A table of crystals with the cubic perovskite structure and their refractive index at 193 nm, formation energy and refractive index at 589 nm

We calculated the refractive index at 193 nm, formation energy and refractive index at 589 nm for 8 crystals with the cubic perovskite structure with PBEsol in VASP, and the results are listed below.

```
crystal  refractive index at 193 nm  formation energy (eV/atom)  refractive index at 589 nm
HfGeO3                         1.36                      -2.245                         3.4
PrGaO3                         2.78                      -2.622                         2.6
PbTiO3                         2.52                      -2.401                         3.4
GdGaO3                         2.56                      -2.601                         2.7
LaGaO3                         2.95                      -2.760                         2.4
TiGeO3                         1.44                      -2.099                         3.7
SrGeO3                         2.49                      -2.352                         2.2
CeGaO3                         2.79                      -2.580                         2.4
```

The formation energy and the refractive index at 193 nm tend to move in opposite directions: where the formation energy is higher, the refractive index at 193 nm is mostly lower. The trend is not followed by TiGeO3 and HfGeO3. The formation energy of TiGeO3 is higher (-2.099 eV/atom, against -2.245 eV/atom for HfGeO3), while the refractive index at 193 nm of TiGeO3, at 1.44, is higher than the 1.36 of HfGeO3. If you take only the 4 crystals that contain gallium, their formation energy averages -2.641 eV/atom, compared with -2.274 eV/atom for the rest.